# The mean nearest-neighbour distance and shear modulus of crystals of two elements

What follows is a table of 10 crystals of two elements. For each, the mean nearest-neighbour distance and shear modulus come from calculations with MACE-MPA-0, carried out in MACE 0.3.16.

| crystal | structure | mean nearest-neighbour distance (Å) | shear modulus (GPa) |
|---|---|---|---|
| Si2Sn | I-4m2 | 2.506 | 30 |
| YAg | CsCl type | 3.164 | 30 |
| Zn2Be | Amm2 | 2.505 | 38 |
| SiO2 | P3_221 | 1.626 | 42 |
| Si5Ge3 | P-43m | 2.391 | 44 |
| ThS | rock salt | 2.862 | 45 |
| FeCo3 | C2/c | 2.475 | 55 |
| FeCu | I4_1/amd | 2.553 | 55 |
| Pd8Mo | I4/mmm | 2.726 | 66 |
| SnO2 | fluorite | 2.207 | 72 |

In this table, the shear modulus and the mean nearest-neighbour distance show no clear relation to each other. If we separate the 3 crystals that contain silicon from the rest, the mean shear modulus comes to 39 GPa for that group and 52 GPa for the others.